## Crystals of two elements compared by density, minimum direct gap and volume per atom

Using the unnamed code and HSE06+D3(BJ), I worked out the density, minimum direct gap and volume per atom of 16 crystals of two elements. The results are gathered in the table. I include the mean atomic mass for reference. It depends only on the formula.

```json
[
  {"crystal": "HfO2 (CdI2 type)", "density (g/cm³)": 8.59, "minimum direct gap (eV)": 6.6, "mean atomic mass (u)": 70, "volume per atom (Å³)": 13.6},
  {"crystal": "SnO2 (CdI2 type)", "density (g/cm³)": 6.43, "minimum direct gap (eV)": 3.9, "mean atomic mass (u)": 50, "volume per atom (Å³)": 13.0},
  {"crystal": "SnF4 (C2/c)", "density (g/cm³)": 5.85, "minimum direct gap (eV)": 5.0, "mean atomic mass (u)": 39, "volume per atom (Å³)": 11.1},
  {"crystal": "GeO2 (CdI2 type)", "density (g/cm³)": 5.45, "minimum direct gap (eV)": 5.5, "mean atomic mass (u)": 35, "volume per atom (Å³)": 10.6},
  {"crystal": "GaSe (C2/m)", "density (g/cm³)": 5.24, "minimum direct gap (eV)": 2.1, "mean atomic mass (u)": 74, "volume per atom (Å³)": 23.6},
  {"crystal": "ZrO2 (R-3m)", "density (g/cm³)": 5.23, "minimum direct gap (eV)": 5.8, "mean atomic mass (u)": 41, "volume per atom (Å³)": 13.0},
  {"crystal": "NiO2 (P6_3mc)", "density (g/cm³)": 5.19, "minimum direct gap (eV)": 2.9, "mean atomic mass (u)": 30, "volume per atom (Å³)": 9.7},
  {"crystal": "NiO2 (CdI2 type)", "density (g/cm³)": 5.18, "minimum direct gap (eV)": 2.9, "mean atomic mass (u)": 30, "volume per atom (Å³)": 9.7},
  {"crystal": "In2S3 (Cmc2_1)", "density (g/cm³)": 4.73, "minimum direct gap (eV)": 2.4, "mean atomic mass (u)": 65, "volume per atom (Å³)": 22.9},
  {"crystal": "SnS2 (P6_3/mmc)", "density (g/cm³)": 4.70, "minimum direct gap (eV)": 1.1, "mean atomic mass (u)": 61, "volume per atom (Å³)": 21.6},
  {"crystal": "SnS2 (R-3m)", "density (g/cm³)": 4.65, "minimum direct gap (eV)": 2.5, "mean atomic mass (u)": 61, "volume per atom (Å³)": 21.8},
  {"crystal": "GaS (C2/m)", "density (g/cm³)": 4.04, "minimum direct gap (eV)": 2.7, "mean atomic mass (u)": 51, "volume per atom (Å³)": 20.9},
  {"crystal": "ZrS3 (P2_1/m)", "density (g/cm³)": 3.94, "minimum direct gap (eV)": 2.0, "mean atomic mass (u)": 47, "volume per atom (Å³)": 19.8},
  {"crystal": "SiO2 (CdI2 type)", "density (g/cm³)": 3.64, "minimum direct gap (eV)": 8.9, "mean atomic mass (u)": 20, "volume per atom (Å³)": 9.1},
  {"crystal": "SiS2 (CdI2 type)", "density (g/cm³)": 2.97, "minimum direct gap (eV)": 2.9, "mean atomic mass (u)": 31, "volume per atom (Å³)": 17.2},
  {"crystal": "H5C7 (P2_1)", "density (g/cm³)": 1.29, "minimum direct gap (eV)": 3.7, "mean atomic mass (u)": 7, "volume per atom (Å³)": 9.5}
]
```

Crystals with a larger minimum direct gap mostly turn out to have a smaller volume per atom. The rule does not hold for HfO2 compared with NiO2 (P6_3mc). Its minimum direct gap is larger (6.6 eV versus 2.9 eV), but its volume per atom is larger (13.6 Å³ versus 9.7 Å³). If I separate the 7 crystals that contain oxygen from the others, their mean minimum direct gap comes to 5.2 eV, compared with 2.7 eV.